Minimum direct gap and density of crystals of space group Pm-3m

Calculated values of the minimum direct gap and density for 10 crystals of space group Pm-3m are collected in the table. The calculations used SCAN in VASP.

```
crystal   minimum direct gap (eV)  density (g/cm³)
Ca3PCl3                     2.178            2.349
Ca3SiO                      0.151            2.636
Ca3AsCl3                    2.182            2.664
Ca3SbCl3                    2.150            2.766
Na4Br3Cl                    5.244            3.098
Ca4Te3S                     2.094            3.950
Sr4Te3S                     2.259            4.494
Mg3ZnO4                     4.286            4.506
Ba4Te3S                     2.057            4.835
ScIn3N4                     1.128            7.507
```

For these crystals, the minimum direct gap does not follow the density in any clear way. The density ranges from 2.349 g/cm³ for Ca3PCl3 to 7.507 g/cm³ for ScIn3N4.

The series Ca3PCl3 2.349 g/cm³, Ca3AsCl3 2.664 g/cm³, Ca3SbCl3 2.766 g/cm³ replaces one element by the next in its group, and each step raises the density. Grouping the crystals helps here: the 5 that contain calcium have a mean density of 2.873 g/cm³, the rest a mean of 4.888 g/cm³.